# Tellurium-doped crystals that contain iodine: change in volume per atom and gap between filled and empty levels

The table lists the change in volume per atom and gap between filled and empty levels of 9 tellurium-doped crystals that contain iodine, all calculated with PBEsol in GPAW.

| crystal | crystal structure | defect | change in volume (%) | gap between filled and empty levels (eV) |
|---|---|---|---|---|
| Rb2ICl | P4/mmm | Te-doped, cell of 32 atoms | 2.588 | 0.609 |
| CsI3 | Pnma | Te-doped, cell of 32 atoms | 0.275 | 0.206 |
| KI | Immm | Te-doped, −2.25% biaxial strain in the (110) plane, cell of 32 atoms | 0.592 | 0.163 |
| SrLi4Se2I2 | P4/mmm | Te-doped, cell of 36 atoms | -0.204 | 0.093 |
| NaCa2TlI6 | Amm2 | Te-doped, cell of 30 atoms | -0.436 | 0.054 |
| LiCu3I4 | P-43m | Te-doped, cell of 32 atoms | -0.392 | 0.000 |
| CsICl2 | R-3m | Te-doped, cell of 32 atoms | -0.607 | 0.000 |
| NaI | rock salt | Te-doped, cell of 32 atoms | -0.031 | 0.000 |
| Rb2PtI6 | Fm-3m | Te-doped, cell of 36 atoms | -3.197 | 0.000 |

In general, a larger change in volume per atom goes with a larger gap between filled and empty levels in this table. An exception is Te-doped NaI against Te-doped NaCa2TlI6: Te-doped NaI has the larger change in volume per atom of the two (-0.031 % against -0.436 %), yet its gap between filled and empty levels of 0.000 eV is smaller than that of Te-doped NaCa2TlI6 (0.054 eV).